This entry lists 8 crystals of four elements together with their density, bulk modulus, mean nearest-neighbour distance and shear modulus, which I obtained from SevenNet-0+D3(BJ) calculations in SevenNet.

```
crystal	structure	density (g/cm³)	bulk modulus (GPa)	mean nearest-neighbour distance (Å)	shear modulus (GPa)
Lu2AsPO8	I-4m2	6.7	151.05	1.732	63.09
Zr2TiVS8	P-3m1	3.8	40.45	2.478	22.81
Al6Sb3AsP2	P31m	3.7	66.61	2.441	22.39
Cs3Na3Br2O2	Fmmm	3.8	22.51	2.749	13.40
Sc2Sb2Te5Se	R3m	6.0	42.00	2.896	13.38
LiAgAu2I8	P-1	6.6	20.31	2.732	4.75
LiAgAu2Cl8	P-1	4.8	15.01	2.373	4.47
SbI3Cl3F5	P1	3.7	10.29	2.132	2.92
```

Lu2AsPO8 has the highest shear modulus in the table, 63.09 GPa, and SbI3Cl3F5 the lowest, 2.92 GPa. As a rule, a higher shear modulus goes with a higher bulk modulus in this table. An exception I find is Zr2TiVS8, whose shear modulus (22.81 GPa) is higher than that of Al6Sb3AsP2 (22.39 GPa) while its bulk modulus (40.45 GPa) is lower than that of Al6Sb3AsP2 (66.61 GPa).